Computed values of volume per atom and density for crystals that contain lanthanum

Listed below are 6 crystals that contain lanthanum with their volume per atom and density. The values were calculated in the unnamed plane-wave code at the BLYP level. The mean atomic mass in the table was not a result of the calculations but followed from the formula.

```
crystal  volume per atom (Å³)  mean atomic mass (u)  density (g/cm³)
LaS                     26.91                 85.48            5.275
LaBi                    39.17                173.94            7.374
LaSe                    30.18                108.94            5.994
LaSb                    37.18                130.34            5.821
LaTe                    36.43                133.25            6.074
LaP                     29.18                 84.94            4.834
```

The largest volume per atom in the table, 39.17 Å³, was found for LaBi. The smallest, 26.91 Å³, was found for LaS. Where the mean atomic mass was higher, the volume per atom was usually larger too. One counterexample was LaS, whose mean atomic mass of 85.48 u was higher than that of LaP, at 84.94 u. Its volume per atom, 26.91 Å³, was nevertheless smaller than the 29.18 Å³ found for LaP. The series LaS 26.91 Å³, LaSe 30.18 Å³, LaTe 36.43 Å³ differed in one element only, taken from successive rows of one group. Each step down gave a higher volume per atom.